### Calculated density and volume per atom of crystals of two elements

My calculations with PET-OMAD-S in UPET gave the density and volume per atom of the 14 crystals of two elements shown in the table. The column with the mean atomic mass only depends on the formula, so it is not a calculated result.

| crystal | structure | density (g/cm³) | mean atomic mass (u) | volume per atom (Å³) |
|---|---|---|---|---|
| VSi | Pnma | 5.1 | 39.51 | 12.809 |
| PdBi | Cmc2_1 | 12.6 | 157.70 | 20.855 |
| TiS2 | Pa-3 | 3.6 | 37.33 | 17.351 |
| Ge5Sn3 | Pm | 5.5 | 89.91 | 27.235 |
| NiRu | R-3m | 11.0 | 79.88 | 12.044 |
| PdBi | NiAs type | 11.9 | 157.70 | 22.061 |
| Ta5W | Cmmm | 17.4 | 181.43 | 17.294 |
| ZnSe | P6_422 | 5.9 | 72.18 | 20.171 |
| ScF3 | ReO3 type | 2.6 | 25.49 | 16.279 |
| MgAl | P4/mmm | 2.3 | 25.64 | 18.812 |
| LaSi2 | P4_132 | 5.0 | 65.03 | 21.556 |
| AlF3 | ReO3 type | 3.0 | 20.99 | 11.799 |
| In4Se3 | Pnnm | 6.1 | 99.46 | 26.984 |
| GaCl3 | R-3c | 3.5 | 44.02 | 20.871 |

There is a rough trend in the table. The crystals with a higher mean atomic mass usually also have a higher density. An example that breaks the pattern is MgAl compared with AlF3. Its mean atomic mass (25.64 u) is higher than that of AlF3 (20.99 u), and still its density (2.3 g/cm³) is lower than the 3.0 g/cm³ of AlF3. Although the atoms of MgAl are heavier, it is less dense than AlF3 because they take up more room, 18.812 Å³ per atom against 11.799 Å³. Since density is the mean atomic mass over the volume per atom, this fully explains the difference. The density ranges from 2.3 g/cm³ for MgAl to 17.4 g/cm³ for Ta5W.